## Overview of elastic constant C11, volume per atom and Debye temperature in crystals that contain selenium

The following 9 crystals that contain selenium were calculated with PET-OMat-S in UPET. The table gives their elastic constant C11, volume per atom and Debye temperature.

| crystal | structure | C11 (GPa) | volume per atom (Å³) | elastic Debye temperature (K) |
|---|---|---|---|---|
| Zn2BeSeS2 | P3m1 | 116.5 | 19.4 | 362 |
| CdSnSeO2 | P4/mmm | 263.6 | 18.3 | 325 |
| Mg3ZnSe4 | P-43m | 62.6 | 26.1 | 255 |
| Zn4Te2SeS | P3m1 | 82.8 | 25.7 | 243 |
| Mg3Cu3SeS5 | P3m1 | 85.0 | 20.9 | 241 |
| SrAlGaSe4 | P4/nbm | 39.7 | 27.8 | 211 |
| Mg2Hg2TeSe3 | R3m | 61.5 | 30.6 | 166 |
| Cd2Hg2Te3Se | P3m1 | 53.8 | 35.1 | 145 |
| Hg2TeSe | P3m1 | 53.7 | 33.9 | 137 |

Of the crystals in the table, Cd2Hg2Te3Se has the largest volume per atom, at 35.1 Å³, and CdSnSeO2 has the smallest volume per atom, at 18.3 Å³. The Debye temperature mostly decreases as the volume per atom increases, with some exceptions. Mg3ZnSe4 is an exception to this: its volume per atom is larger than that of Mg3Cu3SeS5 (26.1 Å³ against 20.9 Å³), yet its Debye temperature is higher (255 K against 241 K). A mean volume per atom of 33.2 Å³ is found for the 3 crystals that contain mercury. The other crystals average 23.0 Å³. Calculations of this kind do not show whether all of these crystals can be made. Some of them exist only on paper.